This table gives the mean nearest-neighbour distance and maximum zone-centre phonon frequency without LO shift of 14 crystals that contain indium. The values are results of calculations with PBE in the unnamed plane-wave code.

| crystal | structure | mean nearest-neighbour distance (Å) | max. phonon at Γ, no LO shift (cm⁻¹) |
|---|---|---|---|
| ScInSi2O7 | C2 | 1.7279 | 1099.6 |
| LiInO2 | P6_3/mmc | 1.8889 | 887.5 |
| V2In4O7 | P-3m1 | 1.9964 | 850.6 |
| InAu3O2 | Pmma | 2.1152 | 519.7 |
| Sc4InN5 | I4/mmm | 2.2392 | 617.3 |
| Sc4In3N7 | C2/m | 2.2437 | 557.3 |
| YSc2In2N5 | Immm | 2.2921 | 571.8 |
| Ga3In2As5 | C2 | 2.5286 | 241.4 |
| AlInSbP | P3m1 | 2.5839 | 321.8 |
| In5AsP4 | Imm2 | 2.5885 | 317.6 |
| In2AsP | I-42d | 2.6096 | 301.7 |
| In5As3P2 | Imm2 | 2.6186 | 302.0 |
| In4SbAsP2 | Pm | 2.6305 | 287.6 |
| In4CdAs4Te | R3m | 2.6917 | 208.4 |

Among these crystals, the maximum zone-centre phonon frequency without LO shift of ScInSi2O7 is highest, namely 1099.6 cm⁻¹. That of In4CdAs4Te is lowest, namely 208.4 cm⁻¹. The mean nearest-neighbour distance and the maximum zone-centre phonon frequency without LO shift tend to move in opposite directions. Where the mean nearest-neighbour distance is larger, the maximum zone-centre phonon frequency without LO shift is mostly lower.

Compare In5As3P2 and Ga3In2As5. The mean nearest-neighbour distance of In5As3P2 is larger, at 2.6186 Å against 2.5286 Å. Yet its maximum zone-centre phonon frequency without LO shift is higher: 302.0 cm⁻¹ against 241.4 cm⁻¹. On average, the maximum zone-centre phonon frequency without LO shift is 839.4 cm⁻¹ for the 4 crystals that contain oxygen, and 372.7 cm⁻¹ for the rest.